Energy above the bulk and minimum direct gap of sheets that contain germanium

With LDA in CP2K, the energy above the bulk and minimum direct gap were calculated for 9 sheets that contain germanium. The results are listed in the table.

| crystal | form | energy above the bulk (J/m²) | minimum direct gap (eV) |
|---|---|---|---|
| GeAsSe | single layer | 0.261 | 2.031 |
| GeSnSe2S2 | single layer | 0.197 | 0.377 |
| GeTe | single layer | 0.133 | 0.769 |
| GaGeTe | 2 layers | 0.166 | 0.711 |
| GeC | 5 layers | 0.208 | 0.448 |
| GeSn3Se8 | 2 layers | 0.240 | 0.434 |
| Ge2Sb2Se5 | single layer | 0.270 | 0.649 |
| Ge2Sb4Te7Se | single layer | 0.347 | 0.616 |
| ScGeSbTe4 | single layer | 0.246 | 0.348 |

The energy above the bulk ranges from 0.133 J/m² for GeTe to 0.347 J/m² for Ge2Sb4Te7Se. In this table, no clear relation is seen between minimum direct gap and energy above the bulk. Of these crystals, 3 contain antimony. Their mean energy above the bulk is 0.288 J/m². For the others, it is 0.201 J/m².